We consider here 8 crystals that contain nickel, whose density of states near the Fermi level and formation energy were computed with PBEsol in GPAW and are listed in the table that follows. The mean atomic mass is not a result of the calculations but follows directly from the chemical formula.

```
crystal,structure,DOS within 0.2 eV of the Fermi level (states/eV per atom),formation energy (eV/atom),mean atomic mass (u)
Ga4Ni3Pt,Cmmm,0.4,-0.44,81.3
Co2NiCuO4,P2/m,0.5,-0.87,38.0
TiAl4Ni,Amm2,0.5,-0.38,35.7
NiPdGe,P6_3/mmc,0.6,-0.27,79.2
SrNiWAs2,I-4m2,0.8,-0.43,96.0
CoNiB,Ima2,1.0,-0.29,42.8
Co2NiAg,Pmm2,1.2,0.31,71.1
Ni3Pd,P2_1/m,1.6,0.04,70.6
```

At 0.31 eV/atom, the formation energy of Co2NiAg is the highest in the table, whereas that of Co2NiCuO4, at -0.87 eV/atom, is the lowest. On the whole, crystals with a higher formation energy also have a higher density of states near the Fermi level, though the tendency is not without exceptions. Compare Ga4Ni3Pt with Co2NiCuO4. With -0.44 eV/atom against -0.87 eV/atom, Ga4Ni3Pt has a higher formation energy, yet its density of states near the Fermi level of 0.4 states/eV per atom is lower than the 0.5 states/eV per atom of Co2NiCuO4.